## Calculated density of states near the Fermi level, density, lattice parameter a and Fermi velocity of crystals of the CsCl type

Here you find 6 crystals of the CsCl type with their density of states near the Fermi level, density, lattice parameter a and Fermi velocity, all calculated with r2SCAN+rVV10 using the unnamed code.

| crystal | DOS within 0.2 eV of the Fermi level (states/eV per atom) | density (g/cm³) | a (Å) | mean Fermi velocity (×10⁵ m/s) |
|---|---|---|---|---|
| ZrPt | 0.9 | 12.86 | 3.33 | 5.967 |
| HfPt | 0.7 | 17.19 | 3.30 | 6.779 |
| TiPt | 1.2 | 12.90 | 3.15 | 4.287 |
| CuPd | 0.8 | 10.81 | 2.97 | 3.432 |
| LiPd | 0.3 | 7.38 | 2.94 | 8.139 |
| BeNi | 0.5 | 6.53 | 2.58 | 4.333 |

The highest density of states near the Fermi level in the table belongs to TiPt (1.2 states/eV per atom), the lowest to LiPd (0.3 states/eV per atom). A larger lattice parameter a tends to come with a higher density of states near the Fermi level here, although the pattern is not strict.

There are exceptions, such as ZrPt and TiPt: ZrPt has the larger lattice parameter a (3.33 Å against 3.15 Å), yet its density of states near the Fermi level is lower (0.9 states/eV per atom against 1.2 states/eV per atom). Take the series TiPt 1.2 states/eV per atom, ZrPt 0.9 states/eV per atom, HfPt 0.7 states/eV per atom. One element goes down its group step by step, and each step lowers the density of states near the Fermi level.